This table holds calculated Debye temperature, volume per atom and Young's modulus for 14 crystals of four elements. The calculations used PBEsol as implemented in VASP.

| crystal | elastic Debye temperature (K) | volume per atom (Å³) | Young's modulus (GPa) |
|---|---|---|---|
| HfNbW2N4 (P3m1) | 475 | 10.44 | 356 |
| HfSiGe2O8 (Immm) | 650 | 9.84 | 304 |
| Zn3SiGe2N6 (C2/m) | 630 | 9.20 | 279 |
| MgSnB2O6 (R-3) | 674 | 9.62 | 212 |
| Sc6InSnC2 (Fm-3m) | 534 | 18.15 | 208 |
| ScTaAlGa (Pmm2) | 374 | 17.07 | 168 |
| GaInCu2O4 (P-3m1) | 381 | 12.30 | 119 |
| Li2ZnCdAs2 (P-4m2) | 337 | 18.57 | 92 |
| Al2Ga2Sb3P (Pm) | 289 | 26.62 | 79 |
| BaCaLi2Bi2 (P-3m1) | 227 | 28.37 | 63 |
| ZnBeCdTe3 (P3m1) | 216 | 27.94 | 57 |
| MgCd2Te2Se (P3m1) | 176 | 31.64 | 38 |
| RbK2Au3Sb2 (R3m) | 121 | 30.55 | 23 |
| Li3NbTe3S (R3m) | 121 | 32.10 | 12 |

A higher Debye temperature mostly goes with a higher Young's modulus in this table. One case against the trend: for MgSnB2O6 the Debye temperature is 674 K and the Young's modulus is 212 GPa, for HfNbW2N4 the Debye temperature is 475 K and the Young's modulus is 356 GPa. The higher Debye temperature here comes with the lower Young's modulus. Of all entries, HfNbW2N4 shows the highest Young's modulus (356 GPa) and Li3NbTe3S the lowest Young's modulus (12 GPa). The mean Young's modulus is 36 GPa among the 3 crystals that contain tellurium and 173 GPa among the others. Whether each crystal can actually be made is not settled by these calculations. Some are known only on paper.